## Outward shift of the neighbours and maximum shift of a host atom in point defects in crystals that contain selenium, calculated values

The table lists the outward shift of the neighbours and maximum shift of a host atom of 7 point defects in crystals that contain selenium, calculated with PBEsol in the unnamed code.

```
crystal     crystal structure                                                                                 defect  mean outward shift of neighbours (Å)  max. shift of a host atom (Å)
MgZnSe2                    Cm  Mg vacancy (site 2 of 2), +0.8% biaxial strain in the (10-10) plane, cell of 31 atoms                                 -0.13                          0.169
ZnBeTeSe                 Pmm2                                                    Be-on-Te antisite, cell of 32 atoms                                 -0.25                          0.667
Cr3Se4                    P-1                                      Se-on-Cr antisite (site 2 of 2), cell of 28 atoms                                  0.22                          0.564
Lu4Se3S                 Pm-3m                                    Lu vacancy (next to 2 S and 4 Se), cell of 31 atoms                                 -0.05                          0.094
CdSn3Se4                 R-3m                                      Se-on-Sn antisite (site 2 of 2), cell of 32 atoms                                 -0.02                          0.303
SnPb4TeSe4                 Cm                                      Pb-on-Se antisite (site 2 of 4), cell of 30 atoms                                  0.06                          0.077
Pb2TeSe                  C2/m                                             Se vacancy (site 1 of 2), cell of 35 atoms                                  0.01                          0.178
```

Sorting the table by maximum shift of a host atom leaves the outward shift of the neighbours without a clear pattern.